Crystals of space group Pm-3m: mean nearest-neighbour distance and density of states near the Fermi level

This table holds 10 crystals of space group Pm-3m. Each row gives the mean nearest-neighbour distance and density of states near the Fermi level, calculated with PBEsol in GPAW 26.7.0.

```
crystal   mean nearest-neighbour distance (Å)  DOS within 0.2 eV of the Fermi level (states/eV per atom)
Nb4N                                   2.3003                                                      0.957
MgNi3C                                 2.0446                                                      0.860
Cu3NF3                                 2.0770                                                      0.642
Li3SbTe4                               2.9383                                                      0.580
HfNb3N4                                2.2032                                                      0.434
Y3SnC                                  2.6143                                                      0.426
Si                                     2.5152                                                      0.425
As                                     2.6922                                                      0.420
Hf3NbN4                                2.2374                                                      0.388
Al3RhN                                 2.1295                                                      0.280
```

We find no clear link between the mean nearest-neighbour distance and the density of states near the Fermi level in these crystals. The density of states near the Fermi level ranges from 0.280 states/eV per atom for Al3RhN to 0.957 states/eV per atom for Nb4N.